Gap between filled and empty levels and maximum atomic spin moment of nitrogen-doped crystals, calculated values

I calculated the gap between filled and empty levels and maximum atomic spin moment of 7 nitrogen-doped crystals with PBE in VASP. The results are in the table.

```
crystal,crystal structure,defect,gap between filled and empty levels (eV),max. spin moment of an atom (μB)
La2Lu2Y2O9,P3m1,"N-doped, cell of 45 atoms",0.000,0.376
HfSiC2,P3m1,"N-doped, cell of 32 atoms",0.000,0.091
Mg2Zn3O5,C2/m,"N-doped, cell of 30 atoms",0.000,0.256
CoSO4,Cmcm,"N-doped, cell of 36 atoms",0.068,2.719
PbTiO3,Cmm2,"N-doped, +1% biaxial strain in the (110) plane, cell of 30 atoms",0.253,0.447
LaYTa2O8,P2,"N-doped, cell of 24 atoms",0.483,0.504
GeSn3O8,Immm,"N-doped, cell of 24 atoms",0.719,0.567
```

On the whole, the maximum atomic spin moment is larger where the gap between filled and empty levels is larger. N-doped LaYTa2O8 and N-doped CoSO4 go against this. The gap between filled and empty levels of N-doped LaYTa2O8 is larger (0.483 eV against 0.068 eV), but its maximum atomic spin moment is smaller (0.504 μB against 2.719 μB).